We calculate the effective electron mass and band gap of 9 crystals that contain silicon with SCAN, using GPAW 26.7.0, and collect the results in the table below. Before these calculations, another method, PBE, relaxed the structures. The column with the mean atomic mass follows from the formula and does not depend on the calculations.

| crystal | structure | electron mass (mₑ) | mean atomic mass (u) | band gap (eV) |
|---|---|---|---|---|
| ZrSiO4 | F-43m | 0.66 | 30.55 | 5.38 |
| HfSiO4 | F-43m | 0.64 | 45.10 | 5.31 |
| SiGeO4 | F-43m | 0.48 | 27.45 | 4.75 |
| SnSiO4 | P6_3mc | 0.49 | 35.13 | 3.47 |
| SnSiO4 | F-43m | 0.49 | 35.13 | 3.47 |
| SiC | P6_3mc | 0.35 | 20.05 | 2.58 |
| HfSiO4 | Cmmm | 0.54 | 45.10 | 2.40 |
| Hf2SiGeO8 | Immm | 0.41 | 48.81 | 2.06 |
| SiSnC2 | P6_3mc | 0.31 | 42.70 | 1.35 |

You can see a tendency for the effective electron mass to be larger where the band gap is larger. Compare SiGeO4 and HfSiO4 (Cmmm): the band gap is 4.75 eV for SiGeO4 and 2.40 eV for HfSiO4 (Cmmm), while the effective electron mass is 0.48 mₑ and 0.54 mₑ. So SiGeO4 has the larger band gap but a smaller effective electron mass. The effective electron mass ranges from 0.31 mₑ for SiSnC2 up to 0.66 mₑ for ZrSiO4.